This page collects the calculated ionisation energy, electron affinity and minimum direct gap of 7 films with (11-20) faces, obtained with SCAN+rVV10 in VASP 6.6.1. The geometries used here were relaxed with HSE06 beforehand.

| crystal | crystal structure | film | ionisation energy (eV) | electron affinity (eV) | minimum direct gap (eV) |
|---|---|---|---|---|---|
| Al2Ga3SbP4(11-20) | R3m | 7.9 Å | 5.3 | 4.2 | 1.5 |
| Sr2ScBiO6(11-20) | R-3 | 11.6 Å | 6.2 | 4.5 | 1.8 |
| Zn2BeTeSe2(11-20) | P3m1 | 9.9 Å | 5.8 | 3.5 | 2.3 |
| ZrZnN2(11-20) | P3m1 | 9.8 Å | 4.6 | 2.0 | 2.6 |
| CaSnO3(11-20) | R-3 | 11.0 Å | 6.6 | 3.7 | 2.9 |
| AlBN2(11-20) | R3m | 5.7 Å | 5.5 | 2.4 | 3.3 |
| MgCN2(11-20) | P6_3/mmc | 4.9 Å | 5.2 | 2.0 | 3.3 |

Where the electron affinity is larger, the minimum direct gap is usually smaller. One exception is AlBN2(11-20) compared with ZrZnN2(11-20): a larger electron affinity (2.4 eV against 2.0 eV), but a larger minimum direct gap (3.3 eV against 2.6 eV). Averaged over the 3 crystals that contain nitrogen, the electron affinity is 2.1 eV. For the others it is 4.0 eV.